### Crystals that contain caesium: formation energy, volume per atom and density of states near the Fermi level

Using the unnamed code and r2SCAN, I worked out the formation energy, volume per atom and density of states near the Fermi level of 14 crystals that contain caesium. The results are gathered in the table. No calculation lies behind the mean atomic mass. The formula fixes it.

```
crystal,structure,formation energy (eV/atom),mean atomic mass (u),volume per atom (Å³),DOS within 0.2 eV of the Fermi level (states/eV per atom)
CsAgF3,I4/mcm,-2.0822,60,17.546,0.226
CsNO,Amm2,-0.2468,54,20.950,1.386
CsN2,I4/mmm,-0.2264,54,25.839,0.647
CsSN,Amm2,0.0066,60,26.059,0.923
CsSeN,Amm2,0.2030,75,28.296,0.881
CsCd4As3,R-3m,-0.3573,101,28.340,0.035
Cs2CuPBr6,P4/mmm,-1.1246,84,30.011,0.157
Cs2WCl6,Fm-3m,-1.6182,74,30.470,1.409
Cs2AuPBr6,P4/mmm,-1.0812,97,31.913,0.132
Cs2AgPBr6,P4/mmm,-1.1551,88,31.940,0.147
Cs2HgPBr6,P4/mmm,-1.1483,98,33.402,0.118
CsS2,I4/mmm,-0.6976,66,35.515,1.463
Cs2AuAsI6,P4/mmm,-0.9280,130,40.549,0.261
CsHgMoS4,F-43m,-0.4641,80,48.593,0.571
```

Of all the crystals in the table, CsS2 has the highest density of states near the Fermi level, 1.463 states/eV per atom. The lowest density of states near the Fermi level, 0.035 states/eV per atom, belongs to CsCd4As3. I see a general tendency for the mean atomic mass to be lower when the density of states near the Fermi level is higher. It is a tendency, not a law. The rule does not hold for Cs2WCl6 compared with CsN2. Its density of states near the Fermi level is higher (1.409 states/eV per atom versus 0.647 states/eV per atom), but its mean atomic mass is higher (74 u versus 54 u). Splitting the table in two, I get a mean density of states near the Fermi level of 0.139 states/eV per atom for the 4 crystals that contain bromine and of 0.780 states/eV per atom for the rest. In the series Cs2CuPBr6 0.157 states/eV per atom, Cs2AgPBr6 0.147 states/eV per atom, Cs2AuPBr6 0.132 states/eV per atom, one element is replaced by its heavier neighbour in the same group each time, and the density of states near the Fermi level goes down each time.